# Results for crystals of space group P-4m2: mean nearest-neighbour distances

Listed here are the mean nearest-neighbour distances of 12 crystals of space group P-4m2, as obtained from PET-MAD-S 1.6+D3(BJ) calculations run in UPET. Unlike the other columns, the mean atomic mass is taken from the formula, not from the calculations.

```
crystal   mean nearest-neighbour distance (Å)  mean atomic mass (u)
GaIn5Sb6                                 2.78                114.53
HgICl                                    2.68                120.98
GaAlSb2                                  2.65                 85.06
GaIn5As6                                 2.59                 91.11
ZrSnS4                                   2.56                 56.36
GaIn5P6                                  2.50                 69.14
Ga2SbP                                   2.47                 73.05
GaAlP2                                   2.35                 39.66
GaIn5N6                                  2.11                 60.66
ZrHf3O8                                  2.06                 62.89
Hf3SnO8                                  2.04                 65.18
Hf3TiO8                                  2.01                 59.28
```

The largest mean nearest-neighbour distance in the table belongs to GaIn5Sb6, at 2.78 Å. The smallest belongs to Hf3TiO8, at 2.01 Å. There is a tendency for the mean atomic mass to be higher when the mean nearest-neighbour distance is larger. One exception is ZrSnS4. Its mean nearest-neighbour distance is larger than that of Hf3SnO8 (2.56 Å against 2.04 Å), and still its mean atomic mass, at 56.36 u, is lower than that of Hf3SnO8, at 65.18 u. With a mean nearest-neighbour distance of 2.59 Å for GaIn5As6 and 2.56 Å for ZrSnS4, the two are almost equal in mean nearest-neighbour distance. Their mean atomic mass, however, differs clearly: 91.11 u against 56.36 u.